This entry collects mean nearest-neighbour distance, longitudinal speed of sound and transverse speed of sound for 12 crystals that contain sulfur. The values come from PBE calculations carried out in VASP.

```json
[
  {"crystal": "Ag2S", "structure": "Cmcm", "mean nearest-neighbour distance (Å)": 2.44, "longitudinal speed of sound (km/s)": 2.433, "transverse speed of sound (km/s)": 1.169},
  {"crystal": "CdHgS2", "structure": "R3m", "mean nearest-neighbour distance (Å)": 2.58, "longitudinal speed of sound (km/s)": 3.553, "transverse speed of sound (km/s)": 1.679},
  {"crystal": "Cd3TeSeS", "structure": "Cm", "mean nearest-neighbour distance (Å)": 2.64, "longitudinal speed of sound (km/s)": 3.491, "transverse speed of sound (km/s)": 1.693},
  {"crystal": "Mg2ZnTe2S", "structure": "P3m1", "mean nearest-neighbour distance (Å)": 2.60, "longitudinal speed of sound (km/s)": 3.874, "transverse speed of sound (km/s)": 1.868},
  {"crystal": "Cu2S", "structure": "Cmcm", "mean nearest-neighbour distance (Å)": 2.22, "longitudinal speed of sound (km/s)": 3.817, "transverse speed of sound (km/s)": 1.943},
  {"crystal": "CdS2", "structure": "Pa-3", "mean nearest-neighbour distance (Å)": 2.30, "longitudinal speed of sound (km/s)": 4.398, "transverse speed of sound (km/s)": 2.205},
  {"crystal": "Sn4Se3S", "structure": "Pm-3m", "mean nearest-neighbour distance (Å)": 3.01, "longitudinal speed of sound (km/s)": 3.966, "transverse speed of sound (km/s)": 2.245},
  {"crystal": "Zn5Te2SeS2", "structure": "I-4m2", "mean nearest-neighbour distance (Å)": 2.48, "longitudinal speed of sound (km/s)": 4.261, "transverse speed of sound (km/s)": 2.298},
  {"crystal": "Lu2ZnS4", "structure": "spinel", "mean nearest-neighbour distance (Å)": 2.48, "longitudinal speed of sound (km/s)": 4.462, "transverse speed of sound (km/s)": 2.379},
  {"crystal": "MgZn2Se2S", "structure": "P-3m1", "mean nearest-neighbour distance (Å)": 2.65, "longitudinal speed of sound (km/s)": 4.874, "transverse speed of sound (km/s)": 2.686},
  {"crystal": "AlInS3", "structure": "R32", "mean nearest-neighbour distance (Å)": 2.47, "longitudinal speed of sound (km/s)": 5.704, "transverse speed of sound (km/s)": 2.926},
  {"crystal": "Mg2ZnS3", "structure": "P3m1", "mean nearest-neighbour distance (Å)": 2.41, "longitudinal speed of sound (km/s)": 5.846, "transverse speed of sound (km/s)": 2.941}
]
```

Where the longitudinal speed of sound is higher, the transverse speed of sound is usually higher too, although the relation is not strict. Compare CdHgS2 and Cd3TeSeS: the longitudinal speed of sound is higher for CdHgS2 (3.553 km/s as opposed to 3.491 km/s), yet the transverse speed of sound of CdHgS2 is lower, at 1.679 km/s against 1.693 km/s.

In terms of longitudinal speed of sound, Mg2ZnS3 comes top with 5.846 km/s and Ag2S bottom with 2.433 km/s. Averaged over the 3 crystals that contain magnesium, the longitudinal speed of sound is 4.865 km/s, compared with 4.009 km/s for the others.